## Calculated volume per atom, band gap, density of states near the Fermi level and longitudinal speed of sound for crystals of three elements

The table below lists the volume per atom, band gap, density of states near the Fermi level and longitudinal speed of sound of 6 crystals of three elements, calculated with r2SCAN+SOC in the unnamed plane-wave code.

\begin{tabular}{lrrrrr}
\hline
crystal & structure & volume per atom (Å³) & band gap (eV) & DOS within 0.2 eV of the Fermi level (states/eV per atom) & longitudinal speed of sound (km/s) \\
\hline
Y2Al5In & I4/mmm & 20.0 & 0.000 & 0.317 & 6.08 \\
PdRuSi2 & P4/mmm & 13.2 & 0.000 & 0.391 & 5.80 \\
PdMoSi2 & P4/mmm & 13.9 & 0.000 & 0.506 & 5.35 \\
Na2CdGe & F-43m & 21.0 & 0.000 & 0.040 & 3.67 \\
AlIn2Sb3 & P-3m1 & 26.6 & 0.000 & 0.545 & 3.54 \\
Y2InPb5 & I4/mmm & 27.9 & 0.000 & 0.517 & 2.72 \\
\hline
\end{tabular}

A higher longitudinal speed of sound mostly goes with a smaller volume per atom in this table. An exception: Y2Al5In has a higher longitudinal speed of sound than PdRuSi2 (6.08 km/s and 5.80 km/s), but the volume per atom of Y2Al5In, 20.0 Å³, is larger than that of PdRuSi2, 13.2 Å³. Of all entries, Y2Al5In has the highest longitudinal speed of sound (6.08 km/s) and Y2InPb5 the lowest (2.72 km/s).